Using LDA (VWN) in FLEUR, I worked out the density of states near the Fermi level and maximum atomic spin moment for 9 crystals of two elements, and these calculated values make up the table below. The crystal structures had already been relaxed with r2SCAN before these calculations were done.

```
crystal	structure	DOS within 0.2 eV of the Fermi level (states/eV per atom)	max. spin moment of an atom (μB)
VCl	rock salt	1.687	2.7
Ag4Mo	I4/m	0.675	1.7
ThFe2	cubic Laves	1.317	1.8
Ni7Sb	Fm-3m	1.445	0.5
Mn2N	P-31m	0.884	1.9
TiAu	CsCl type	1.784	0.2
Ti3Co4	I4/mmm	1.409	1.3
Ti3Cu4	I4/mmm	0.630	0.1
NiPt	P4/mmm	1.740	0.6
```

The maximum atomic spin moment is largest for VCl, at 2.7 μB, and smallest for Ti3Cu4, at 0.1 μB. I could not find a clear connection between the maximum atomic spin moment and the density of states near the Fermi level in these results. The 3 crystals that contain titanium have a mean maximum atomic spin moment of 0.5 μB, whereas the others have a mean of 1.5 μB.